This section reports calculated values of the electron affinity and surface energy for 10 films that contain germanium. All calculations were carried out in VASP at the PBE level.

```
crystal        crystal structure    film  electron affinity (eV)  surface energy (J/m²)
Cu2GeO4(101)               I-42m   4.1 Å                    6.83                   0.47
GeSnO4(001)               I4_1/a   8.2 Å                    6.73                   0.56
GeO2(001)               P4_12_12   5.5 Å                    6.03                   1.38
SiGeO4(010)                   Cc  13.3 Å                    5.46                   1.51
MgGeO3(001)                 C2/m  17.2 Å                    4.86                   1.23
Si4GeC(010)                   Cm   3.6 Å                    4.25                   0.91
Ge4SnC(11-20)               P3m1   7.8 Å                    4.22                   0.31
CaSiGe(11-20)                R3m   9.8 Å                    3.13                   0.87
CaMgGe(110)         half-Heusler   9.6 Å                    2.96                   0.69
NaGeN(11-20)              P6_3mc   4.7 Å                    2.09                   0.60
```

Comparing the columns for surface energy and electron affinity reveals no consistent trend. The surface energy ranges from 0.31 J/m² for Ge4SnC(11-20) to 1.51 J/m² for SiGeO4(010).